Below are 7 films with (111) faces with their ionisation energy, electron affinity and minimum direct gap. Each value was computed in ABINIT 10.8.3 at the PBE level.

| crystal | crystal structure | film | ionisation energy (eV) | electron affinity (eV) | minimum direct gap (eV) |
|---|---|---|---|---|---|
| Rb2SnBr6(111) | Fm-3m | 6.4 Å | 6.42 | 4.75 | 1.678 |
| Cs2SnCl6(111) | Fm-3m | 6.2 Å | 6.84 | 4.03 | 2.819 |
| SrH2(111) | fluorite | 10.2 Å | 4.17 | 2.49 | 2.984 |
| PbF2(111) | fluorite | 6.9 Å | 6.64 | 2.13 | 4.618 |
| Sr3H2F4(111) | – | 10 Å, H at the surface | 5.58 | 1.21 | 4.790 |
| Sr3Cl2F4(111) | – | 10 Å, Cl at the surface | 8.59 | 3.20 | 5.389 |
| SrF2(111) | – | 10 Å, F at the surface | 7.68 | 1.38 | 6.404 |

A larger minimum direct gap usually goes with a smaller electron affinity in this table. Not all pairs follow the trend. Sr3Cl2F4(111) has a larger minimum direct gap than PbF2(111) (5.389 eV vs. 4.618 eV). Its electron affinity is larger, though: 3.20 eV vs. 2.13 eV. Split the table by whether the crystals contain fluorine. The 4 that do have a mean electron affinity of 1.98 eV. The others have 3.76 eV.